Calculated minimum optical phonon frequency and Young's modulus of crystals that contain niobium

This table lists the minimum optical phonon frequency and Young's modulus of 10 crystals that contain niobium, calculated with MACE-MPA-0 in MACE.

```
crystal,min. optical phonon at Γ (cm⁻¹),Young's modulus (GPa)
ScNbB4 (Pmmm),207.82,473.34
HfNbCrN3 (P3m1),94.24,289.90
NbMo3 (P2/m),175.13,268.88
Hf2TiNb2N5 (Immm),-57.35,265.69
TaNb3O8 (Cmmm),42.06,204.63
Ti2NbRu3 (P4/mmm),82.25,193.66
ZrHfNb2O8 (C2/m),-110.47,189.72
ZrNbN (P3m1),127.00,165.53
Ba2NbBiO6 (P4/mmm),-255.97,128.66
Li2NbOsS6 (R-3),-93.68,66.38
```

At 207.82 cm⁻¹, the minimum optical phonon frequency of ScNbB4 is the highest minimum optical phonon frequency here. The lowest minimum optical phonon frequency is that of Ba2NbBiO6, at -255.97 cm⁻¹. In most cases, the crystals with a higher Young's modulus also show a higher minimum optical phonon frequency. Hf2TiNb2N5 and ZrNbN go against the trend. With 265.69 GPa against 165.53 GPa, Hf2TiNb2N5 has the higher Young's modulus, yet its minimum optical phonon frequency of -57.35 cm⁻¹ is lower than the 127.00 cm⁻¹ of ZrNbN.

Heads-up on the phonon frequencies: negative entries mark imaginary frequencies, which show that the structure is unstable in this form.